## Volume per atom and density for a set of crystals that contain phosphorus

This table gives the volume per atom and density of 7 crystals that contain phosphorus, as obtained from PET-OMat-S calculations carried out in UPET. The mean atomic mass is given for reference. It depends only on the formula and was not computed.

```
crystal	structure	volume per atom (Å³)	density (g/cm³)	mean atomic mass (u)
AlIn2P3	Imm2	24.35	4.0	58
AlGaIn2AsP3	P1	24.23	4.2	62
InB3Sb2P2	Pm	18.19	5.2	57
AlSbP2	R3m	26.53	3.3	53
Cu2GeP2Cl2	Fmm2	21.00	3.8	48
AlGa6InAs2P6	P1	22.21	4.2	56
CoNiP2	Pmma	12.21	6.1	45
```

Looking down the table, one sees that the volume per atom mostly runs opposite to the density: crystals with a higher density usually have a smaller volume per atom. AlGaIn2AsP3 is an exception to this trend: its density is higher than that of Cu2GeP2Cl2 (4.2 g/cm³ against 3.8 g/cm³), yet its volume per atom is larger (24.23 Å³ against 21.00 Å³). AlGaIn2AsP3 is denser than Cu2GeP2Cl2 despite its larger volume per atom. The reason is the mean atomic mass, 62 u compared with 48 u, and because density is this mass divided by the volume per atom, nothing else is needed to explain it. At the two ends of the range in volume per atom are AlSbP2, with 26.53 Å³, and CoNiP2, with 12.21 Å³.

The calculations do not establish that every crystal listed can be made, and some of them exist only on paper.